Band gaps across crystals that contain antimony

The table lists the band gaps of 11 crystals that contain antimony, calculated with r2SCAN in VASP 6.6.1. Structures come from an earlier relaxation with PBE. Mean atomic mass is fixed by the formula and is not a result of the calculations.

| crystal | band gap (eV) | mean atomic mass (u) |
|---|---|---|
| Zn3WPb3Sb2O14 (P321) | 2.744 | 63.87 |
| GaInSb2 (Cm) | 0.000 | 107.02 |
| In3SbAs2 (Imm2) | 0.000 | 102.68 |
| Ga2In2SbAs2P (C2) | 0.227 | 83.96 |
| AlIn2SbAs2 (I-4m2) | 0.255 | 88.04 |
| Zn6AlSb (R-3m) | 0.000 | 67.63 |
| SnSb (rock salt) | 0.000 | 120.23 |
| Na3Li3Sb2 (P3m1) | 1.327 | 41.66 |
| MgSbF5 (P2_1/c) | 4.627 | 34.44 |
| AlGa5Sb6 (Cm) | 0.259 | 92.18 |
| In6SbAsP2N2 (P3m1) | 0.000 | 81.30 |

A larger band gap tends to go with a lower mean atomic mass. Not all crystals follow this. AlGa5Sb6 has a larger band gap than Zn6AlSb (0.259 eV against 0.000 eV) but a higher mean atomic mass (92.18 u against 67.63 u).